### Density of states near the Fermi level and Fermi velocity in a set of crystals of two elements

The table covers 12 crystals of two elements. Its columns give the density of states near the Fermi level and Fermi velocity, computed with WC in PySCF 2.15.1. The structures were relaxed beforehand with r2SCAN. Bear in mind that the mean atomic mass is not a computed value. The formula fixes it.

```
crystal    structure  DOS within 0.2 eV of the Fermi level (states/eV per atom)  mean Fermi velocity (×10⁵ m/s)  mean atomic mass (u)
WN       zinc blende                                                       0.92                           4.869                    99
AuSn       NiAs type                                                       0.32                          11.601                   158
PtSn       NiAs type                                                       0.36                           9.780                   157
TiCd          P4/nmm                                                       0.60                           3.670                    80
WN           WC type                                                       0.51                           7.191                    99
NbAu2         P6/mmm                                                       0.33                           5.888                   162
Zn3Pt          P-6m2                                                       0.37                           7.495                    98
PtGe2         P6/mmm                                                       0.67                           6.178                   113
NbS        NiAs type                                                       0.67                           5.122                    62
LiHg       CsCl type                                                       0.30                          12.188                   104
IrRu           P-3m1                                                       0.88                           5.190                   147
Au3Pt          P-6m2                                                       0.38                           9.003                   196
```

On the whole, a crystal with a higher Fermi velocity has a lower density of states near the Fermi level. This is a tendency, not a law. Compare IrRu and TiCd. IrRu has the higher Fermi velocity, 5.190 ×10⁵ m/s against 3.670 ×10⁵ m/s. But its density of states near the Fermi level, 0.88 states/eV per atom, is higher than the 0.60 states/eV per atom of TiCd. Of all the crystals here, LiHg has the highest Fermi velocity: 12.188 ×10⁵ m/s. At the other end sits TiCd, with 3.670 ×10⁵ m/s.